Films that contain oxygen: mean nearest-neighbour distance and surface energy

For each of 8 films that contain oxygen, the table gives mean nearest-neighbour distance and surface energy. Values are results of MACE-MPA-0 calculations carried out with MACE 0.3.16.

```
crystal          crystal structure    film  mean nearest-neighbour distance (Å)  surface energy (J/m²)
Al2O3(11-20)                   R3m   9.1 Å                                1.810                  1.379
MgZnO2(010)                 Pmc2_1   5.7 Å                                1.901                  0.893
Cs6IClO2(11-20)              P-6m2  16.2 Å                                3.029                  0.057
ZrHfO4(010)                     Pc  10.6 Å                                2.032                  0.953
BaLa2ZrO6(001)              P2_1/c  12.0 Å                                2.174                  0.481
SiGeO4(001)                   P2_1  21.4 Å                                1.659                  1.392
MgGeO3(0001)                   R-3  13.8 Å                                1.915                  1.024
CeO2(111)                 fluorite   6.3 Å                                2.323                  0.560
```

- SiGeO4(001) has the highest surface energy in this set (1.392 J/m²). The lowest value is that of Cs6IClO2(11-20) (0.057 J/m²).
- Crystals with a larger mean nearest-neighbour distance tend to have a lower surface energy, though not in every case.
- A counterexample is ZrHfO4(010) against MgZnO2(010): its mean nearest-neighbour distance is larger (2.032 Å against 1.901 Å), but its surface energy of 0.953 J/m² is higher than the 0.893 J/m² of MgZnO2(010).